The calculations covered 12 crystals that contain niobium. They were done in SIESTA with PBE. The table records the volume per atom and density of states near the Fermi level for each.

```
crystal,structure,volume per atom (Å³),DOS within 0.2 eV of the Fermi level (states/eV per atom)
TaNbSe5,I4mm,40.0,0.52
Ti7Nb,Im-3m,17.4,2.19
TaNbMo3,R3m,16.7,0.53
Ta2NbGe6,C222,16.6,0.38
NbVWSi6,P2,13.8,0.38
SrNb2PbO6,P4/mmm,13.6,0.32
TaNbN,Cm,13.6,0.38
Li2NbAgO4,P-6m2,13.4,0.20
HfNbC2,R-3m,11.9,0.32
Ta2NbN3,P-6m2,11.0,0.05
TaNb3N4,P-6m2,10.8,0.20
Ti2Nb2CN3,Cmmm,10.5,0.40
```

We saw a tendency in the table. Where the volume per atom was larger, the density of states near the Fermi level was mostly higher too. SrNb2PbO6 went against this. Its volume per atom was larger than that of Ti2Nb2CN3 (13.6 Å³ against 10.5 Å³). Yet its density of states near the Fermi level was lower: 0.32 states/eV per atom against 0.40 states/eV per atom. Ti7Nb had the highest density of states near the Fermi level in the table, 2.19 states/eV per atom. Ta2NbN3 had the lowest, 0.05 states/eV per atom.